**Crystals that contain indium, calculated volume per atom and density**

For 12 crystals that contain indium, the volume per atom and density were calculated with PET-OMat-S. The calculations were run in UPET, and the results are collected in the table. No calculation is needed for the mean atomic mass, which is given by the formula.

| crystal | volume per atom (Å³) | mean atomic mass (u) | density (g/cm³) |
|---|---|---|---|
| Sc6Al3Ga2InN12 (P-1) | 10.622 | 32.2 | 5.0 |
| Al2GaInO6 (Cm) | 11.155 | 33.5 | 5.0 |
| In3BP4 (P-43m) | 21.888 | 59.9 | 4.5 |
| Ga2In2SbP3 (Cm) | 25.729 | 73.0 | 4.7 |
| Al2Ga2In3As7 (R3m) | 26.166 | 75.9 | 4.8 |
| AlIn2As3 (I-4m2) | 27.426 | 80.2 | 4.9 |
| InCu2Ag3 (P-6m2) | 16.961 | 94.3 | 9.2 |
| GaIn4SbAs4 (Imm2) | 29.678 | 95.0 | 5.3 |
| InAg4Ge (P-6m2) | 19.152 | 103.2 | 8.9 |
| MnInNiIr (F-43m) | 14.977 | 105.2 | 11.7 |
| In2Ag (I4/mmm) | 23.613 | 112.5 | 7.9 |
| GaIn4Bi5 (I-4m2) | 39.017 | 157.4 | 6.7 |

Crystals with a higher mean atomic mass tend to have a higher density as well. This does not hold for every pair. Ga2In2SbP3 has a higher mean atomic mass than Sc6Al3Ga2InN12 (73.0 u against 32.2 u), but a lower density (4.7 g/cm³ against 5.0 g/cm³). The lower density of Ga2In2SbP3 compared with Sc6Al3Ga2InN12 comes from the room its atoms take up: 25.729 Å³ per atom, against 10.622 Å³. Its atoms are heavier, but density is the mean atomic mass over the volume per atom, and here the difference in volume dominates. Of all crystals in the table, In3BP4 has the lowest density (4.5 g/cm³) and MnInNiIr the highest (11.7 g/cm³).